### Density of states near the Fermi level, change in volume per atom and substitution energy in a set of molybdenum-doped crystals

Calculations with PBEsol, performed in VASP 6.6.1, provide the density of states near the Fermi level, change in volume per atom and substitution energy of the 8 molybdenum-doped crystals tabulated below.

```
crystal    crystal structure                      defect  DOS within 0.4 eV of the Fermi level (states/eV per atom)  change in volume (%)  substitution energy (eV)
HfTi3C2N2             P4/mmm  Mo-doped, cell of 32 atoms                                                        0.3                  0.03                       2.1
HfCo2            cubic Laves  Mo-doped, cell of 24 atoms                                                        1.2                  2.45                       0.6
TaNbCo6                Fm-3m  Mo-doped, cell of 32 atoms                                                        1.0                 -0.54                       0.7
MgTaZnRe               F-43m  Mo-doped, cell of 32 atoms                                                        0.6                  0.46                       0.7
Re                       hcp  Mo-doped, cell of 36 atoms                                                        0.8                  0.20                       0.5
ZrHfTi2N4             I4/mmm  Mo-doped, cell of 32 atoms                                                        0.4                 -1.01                       3.0
TaNb2C3                P-3m1  Mo-doped, cell of 24 atoms                                                        0.3                 -0.62                       1.5
TiSi                    Cmmm  Mo-doped, cell of 32 atoms                                                        0.6                  0.01                       0.9
```

Separating out the 3 crystals that contain titanium gives a mean density of states near the Fermi level of 0.4 states/eV per atom for this subset and 0.8 states/eV per atom for the others. As a rule, though not without exceptions, a higher density of states near the Fermi level is accompanied by a lower substitution energy. Against this tendency, Mo-doped ZrHfTi2N4 has a higher density of states near the Fermi level than Mo-doped TaNb2C3 (0.4 states/eV per atom and 0.3 states/eV per atom) but a higher substitution energy (3.0 eV and 1.5 eV). Only neutral defects are treated, and the pure elements serve as the reservoir for exchanged atoms.